Listed here are 8 crystals that contain cadmium together with their entropy at 298 K, band gap and shear modulus, as calculated in VASP at the PBEsol level.

| crystal | entropy at 298 K (J/(K·mol of atoms)) | band gap (eV) | shear modulus (GPa) |
|---|---|---|---|
| CaCdF4 (P4/mmm) | 25.4 | 4.1 | 35.90 |
| BeCd3Te4 (P-43m) | 42.2 | 1.2 | 17.79 |
| GaInCdTe4 (I-4) | 45.5 | 0.9 | 16.48 |
| Cd2HgS3 (Imm2) | 38.8 | 0.4 | 16.94 |
| Cd4TeSe3 (Cm) | 44.7 | 0.3 | 14.21 |
| ZnCd2HgTe4 (P-4m2) | 47.4 | 0.3 | 15.97 |
| Y2CdHg (P4/mmm) | 48.1 | 0.0 | 27.90 |
| HfCd (P4/nmm) | 43.9 | 0.0 | 36.61 |

The entropy at 298 K and the band gap tend to move in opposite directions across the table. GaInCdTe4 does not follow this pattern: its band gap is larger than that of HfCd (0.9 eV against 0.0 eV), yet its entropy at 298 K is higher (45.5 J/(K·mol of atoms) against 43.9 J/(K·mol of atoms)).

With PBEsol, calculated band gaps typically fall short of the measured ones.